Elastic constant C12, Poisson's ratio, elastic constant C11 and estimated Vickers hardness computed for crystals that contain antimony

For 9 crystals that contain antimony, the elastic constant C12, Poisson's ratio, elastic constant C11 and estimated Vickers hardness were calculated at the SevenNet-l3i5 level using SevenNet 0.13.0. The results are collected in the following table.

```
crystal    structure  C12 (GPa)  Poisson's ratio  C11 (GPa)  estimated Vickers hardness (GPa)
Ga2SbAs         P3m1      29.33           0.2852      74.06                              3.36
In2SbAs        P-4m2      25.15           0.3272      65.65                              2.44
In3SbP2        I-4m2      24.18           0.2831      78.59                              3.59
AlInSbP         P3m1      30.48           0.2875      79.34                              3.67
InSb     zinc blende      31.81           0.3571      49.42                              1.80
GaInSb2          R3m      23.72           0.3034      55.77                              2.19
In2SbP         P-4m2      24.29           0.3020      72.17                              3.06
AlSb     zinc blende      38.25           0.3419      61.77                              2.46
GaSb     zinc blende      16.15           0.2188      41.30                              2.56
```

As a rule, though not without exception, a crystal with a higher Poisson's ratio has a lower estimated Vickers hardness. Compare AlInSbP and GaSb: the Poisson's ratio is 0.2875 for AlInSbP and 0.2188 for GaSb, so AlInSbP has the higher Poisson's ratio. Its estimated Vickers hardness, however, is higher: 3.67 GPa against 2.56 GPa.